Results for crystals of space group Ama2 that contain fluorine: lattice parameter b, maximum atomic spin moment and lattice parameter a

This memo covers 6 crystals of space group Ama2 that contain fluorine. For each one the table gives lattice parameter b, maximum atomic spin moment and lattice parameter a, as calculated with PBE+U in VASP.

```
crystal	b (Å)	max. spin moment of an atom (μB)	a (Å)
VCoO2F2	6.79	2.74	12.26
V3NiO4F4	6.64	1.89	12.34
V3CrO4F4	6.68	3.02	12.42
VMnO2F2	6.99	4.58	12.43
V3FeO4F4	6.69	4.30	12.43
V3MnO4F4	6.68	4.13	12.51
```

Sorting by maximum atomic spin moment mostly sorts by lattice parameter a as well: crystals with a larger maximum atomic spin moment generally show a larger lattice parameter a. VMnO2F2 goes against this: its maximum atomic spin moment is larger than that of V3MnO4F4 (4.58 μB against 4.13 μB), yet its lattice parameter a is smaller (12.43 Å against 12.51 Å). Of all the crystals listed, V3MnO4F4 has the largest lattice parameter a (12.51 Å) and VCoO2F2 the smallest (12.26 Å).